### Formation energy and minimum direct gap of crystals that contain zinc

For 9 crystals that contain zinc, the formation energy and minimum direct gap were calculated with PBEsol+D3(BJ) using SIESTA 5.4.2, and the results are collected in the table below. Unlike the other columns, the mean atomic mass was not calculated. It is fixed by the formula of each crystal. Calculations of this kind do not tell us whether all of these crystals can actually be made, and some of them exist only on paper.

```
crystal            formation energy (eV/atom)  minimum direct gap (eV)  mean atomic mass (u)
Mg2ZnCdO4 (P3m1)                      -2.0011                    0.903                  36.3
ZnO (wurtzite)                        -1.5476                    0.970                  40.7
MgZnO2 (P3m1)                         -2.1557                    1.882                  30.4
Mg4ZnO5 (Immm)                        -2.6938                    3.651                  24.3
CdZnS2 (R3m)                          -0.7412                    1.524                  60.5
BaZnC2O6 (R-3m)                       -1.9442                    3.156                  32.3
MgZn2O3 (P-3m1)                       -2.0267                    2.112                  33.8
Zn3Cd3Te5S (P3m1)                     -0.2393                    0.581                 100.3
ZnSiO3 (R-3)                          -2.4518                    4.447                  28.3
```

There is a general tendency for the formation energy to rise with the mean atomic mass: a higher mean atomic mass mostly goes with a higher formation energy. Mg2ZnCdO4 and BaZnC2O6 go against this tendency. The mean atomic mass is higher for Mg2ZnCdO4 (36.3 u) than for BaZnC2O6 (32.3 u), whereas the formation energy of Mg2ZnCdO4, -2.0011 eV/atom, is lower than that of BaZnC2O6, -1.9442 eV/atom. The highest formation energy here is that of Zn3Cd3Te5S, -0.2393 eV/atom, and the lowest is found for Mg4ZnO5, -2.6938 eV/atom. The mean formation energy is -0.9939 eV/atom among the 3 crystals that contain cadmium and -2.1366 eV/atom among the remainder.